# Crystals that contain scandium: density and electron mean free path at 300 K

For 17 crystals that contain scandium, the density and electron mean free path at 300 K listed here come from calculations with r2SCAN, carried out in the unnamed code.

| crystal | structure | density (g/cm³) | electron mean free path at 300 K (nm) |
|---|---|---|---|
| MgSc3O | Pm-3m | 3.237 | 8.09 |
| Sc2AlSi2 | Immm | 3.285 | 8.30 |
| ScP | P6_3/mmc | 3.294 | 24.02 |
| Sc2PSe | R-3m | 4.232 | 9.08 |
| ScTiN2 | R-3m | 4.872 | 6.80 |
| Sc2In | P6_3/mmc | 4.921 | 2.68 |
| Sc2AsSe | R-3m | 4.935 | 8.09 |
| ScSe | NiAs type | 4.983 | 5.04 |
| Sc3Sb2S | P-3m1 | 5.010 | 6.42 |
| MgScCu2 | Heusler | 5.100 | 6.97 |
| Sc2TeSe | R-3m | 5.387 | 3.48 |
| ScNbC2 | R-3m | 5.709 | 11.58 |
| ScCd | CsCl type | 5.981 | 6.75 |
| ScIrSi3 | I4mm | 6.594 | 5.88 |
| ScAg2 | I4/mmm | 7.782 | 19.32 |
| ScRh3B | Pm-3m | 8.837 | 5.10 |
| ScPd3 | Cu3Au type | 9.638 | 15.23 |

The density and the electron mean free path at 300 K show no clear connection in this table. MgSc3O and ScP are almost identical in density, at 3.237 g/cm³ and 3.294 g/cm³, yet their electron mean free path at 300 K differs clearly: 8.09 nm against 24.02 nm. The electron mean free path at 300 K spans a range from 2.68 nm for Sc2In up to 24.02 nm for ScP.